Calculated maximum atomic spin moments of crystals of four elements

Calculated values of maximum atomic spin moments for 8 crystals of four elements are collected in the table. The calculations used r2SCAN+rVV10 in the unnamed plane-wave code. The crystal structures were relaxed beforehand with another method, rVV10. Only the formula is needed for the mean atomic mass, so this column is not a calculated result.

```
crystal    structure  max. spin moment of an atom (μB)  mean atomic mass (u)
ZrHf2VSe8      P-3m1                               1.5                    94
ZrVMo2Se8      P-3m1                               1.4                    80
Pt2ReSnS8         Cm                               1.6                    79
TiCrBr2O2       Pmm2                               2.6                    49
VFeP2S6           C2                               3.3                    36
FePtH4O4        P2/m                               3.5                    32
NiCuH4O4         P-1                               1.7                    19
FeNiH4O4        P2/m                               3.5                    18
```

In most cases, the mean atomic mass is lower where the maximum atomic spin moment is larger. VFeP2S6 runs against this: its maximum atomic spin moment is larger than that of NiCuH4O4 (3.3 μB against 1.7 μB), yet its mean atomic mass, 36 u, is higher than the 19 u of NiCuH4O4. For the 3 crystals that contain iron, the mean maximum atomic spin moment comes to 3.4 μB. The other crystals give a mean of 1.8 μB.